This table gives the maximum atomic spin moment, volume per atom and band gap on the k-point mesh of 15 crystals of four elements. The values are results of calculations with PBE+U in VASP. Zero stands for any gap under 0.1 eV.

| crystal | max. spin moment of an atom (μB) | volume per atom (Å³) | gap on the k-point mesh (eV) |
|---|---|---|---|
| Li2Mn2B2O7 (P2_1/m) | 3.90 | 10.4 | 0.9 |
| Mg2VMn2O8 (Pmn2_1) | 3.14 | 10.7 | 1.3 |
| NaMnNiO4 (Imma) | 3.18 | 11.3 | 0.0 |
| Li4Mn5Sn3O16 (Cm) | 4.56 | 11.4 | 0.2 |
| Ca2MnRuO6 (P2_1/c) | 3.79 | 11.6 | 0.0 |
| Sr3V2NiO9 (P-3m1) | 1.78 | 12.0 | 1.5 |
| VMn3Sn2O8 (C2/m) | 4.61 | 13.1 | 0.0 |
| EuCo3Ni2P3 (Cmcm) | 6.68 | 13.3 | 0.0 |
| MnWBi3O9 (P2_1) | 3.88 | 14.0 | 1.3 |
| SrLa2FeO5 (I4/mcm) | 3.66 | 15.4 | 2.0 |
| Cs2Cr3AgF12 (R-3m) | 2.90 | 17.2 | 1.7 |
| SrCo2Sb2O7 (C2) | 2.93 | 17.4 | 1.3 |
| GdZnAlAu2 (Cmme) | 6.96 | 20.2 | 0.0 |
| Gd2In14Tl2Ru7 (Cmmm) | 6.93 | 22.2 | 0.0 |
| EuLuInAu2 (P4_2/mnm) | 6.74 | 24.6 | 0.0 |

The maximum atomic spin moment reaches its maximum for GdZnAlAu2 and its minimum for Sr3V2NiO9. The two values are 6.96 μB and 1.78 μB. Crystals with a larger band gap on the k-point mesh tend to have a smaller maximum atomic spin moment. The rule is not strict. Compare Li2Mn2B2O7 and NaMnNiO4. The band gap on the k-point mesh of Li2Mn2B2O7 is larger, at 0.9 eV against 0.0 eV. Yet its maximum atomic spin moment is larger: 3.90 μB against 3.18 μB. Li4Mn5Sn3O16 is a further exception. Its band gap on the k-point mesh is larger than that of Ca2MnRuO6, 0.2 eV against 0.0 eV. Yet its maximum atomic spin moment is larger, 4.56 μB against 3.79 μB. Consider the 10 crystals that contain oxygen. Their mean maximum atomic spin moment is 3.54 μB. The remaining crystals average 6.04 μB.